Calculated values of density of states near the Fermi level, distance to the site's neighbours and change in volume per atom follow for 13 point defects in crystals that contain nitrogen. Method: PBE. Program: VASP.

| crystal | crystal structure | defect | DOS within 0.4 eV of the Fermi level (states/eV per atom) | mean distance to neighbours (Å) | change in volume (%) |
|---|---|---|---|---|---|
| Ta2Nb2CN3 | P3m1 | 25% Bi | 0.42 | 2.774 | 7.2 |
| Ti2CN | I4_1/amd | As-doped, cell of 32 atoms | 0.33 | 2.351 | 4.9 |
| In2AsN | P3m1 | 12.5% Si | 0.15 | 2.551 | 3.2 |
| Al2Ga2AsN3 | P3m1 | Hg-doped, cell of 32 atoms | 0.08 | 2.286 | 2.5 |
| Hf2Ti3C2N3 | I4/mmm | 10% P | 0.35 | 2.399 | 2.3 |
| TaNbN2 | Pmm2 | 25% Sb, −1% biaxial strain in the (010) plane | 0.13 | 2.353 | 1.5 |
| MoN | P6_3/mmc | 25% W | 0.41 | 2.217 | 0.4 |
| ZrHfN2 | C2/m | 12.5% O | 0.32 | 2.355 | 0.2 |
| HfWN2 | P-6m2 | 5.56% O | 0.25 | 2.280 | 0.2 |
| Fe8CN | Fm-3m | 6.25% Ni | 0.98 | 1.874 | −0.8 |
| Hf3TiN4 | Cmmm | 8.33% W | 0.35 | 2.255 | −0.9 |
| Zr2Hf3C2N3 | R3m | 25% Ta | 0.25 | 2.249 | −1.2 |
| LiMoN2 | Cm | 25% Ru, +2% biaxial strain in the (10-10) plane | 0.22 | 2.095 | −1.4 |

The lowest density of states near the Fermi level is that of Hg-doped Al2Ga2AsN3, 0.08 states/eV per atom. The highest is that of Fe8CN with 6.25% Ni, 0.98 states/eV per atom. The density of states near the Fermi level and the distance to the site's neighbours show no obvious connection here. Mean density of states near the Fermi level: 0.47 states/eV per atom for the 5 crystals that contain carbon, 0.24 states/eV per atom for the rest.